For 13 arsenic-doped crystals, the change in volume per atom, maximum gap near the Fermi level and distance to the site's neighbours below were calculated with r2SCAN+rVV10 in the unnamed code.

```
crystal     crystal structure                      defect  change in volume (%)  max. gap near the Fermi level (eV)  mean distance to neighbours (Å)
TiZnO3                    R3c  As-doped, cell of 40 atoms                  4.97                                0.85                           2.3962
AlAgO2               P6_3/mmc  As-doped, cell of 32 atoms                  3.56                                0.30                           2.0680
Al4C3                    R-3m  As-doped, cell of 63 atoms                  2.62                                1.54                           2.3167
MgAl2O4                  Cmcm  As-doped, cell of 70 atoms                  1.93                                4.41                           2.0950
ZnP2                   Pna2_1  As-doped, cell of 24 atoms                  1.02                                1.52                           2.3687
CdGeP2                  I-42d  As-doped, cell of 32 atoms                  0.90                                0.73                           2.4071
ZnHgS2                   P3m1  As-doped, cell of 36 atoms                  0.51                                0.29                           2.4844
AlGaCu2Se4                I-4  As-doped, cell of 32 atoms                  0.02                                1.02                           2.3598
WSe2                 P6_3/mmc  As-doped, cell of 24 atoms                 −0.77                                0.87                           2.5173
Ga3Se2S                  P3m1  As-doped, cell of 36 atoms                 −0.82                                0.82                           2.3790
WMo2Te4Se2              P-6m2  As-doped, cell of 36 atoms                 −0.83                                0.37                           2.5362
W2TeSe3                  P3m1  As-doped, cell of 24 atoms                 −1.20                                0.92                           2.5437
ScInTe3                Cmc2_1  As-doped, cell of 30 atoms                 −1.66                                0.54                           2.6231
```

Distance to the site's neighbours and change in volume per atom mostly move in opposite directions here. As-doped TiZnO3 runs against this: its distance to the site's neighbours is larger than that of As-doped MgAl2O4 (2.3962 Å against 2.0950 Å), but its change in volume per atom is larger (4.97 % against 1.93 %).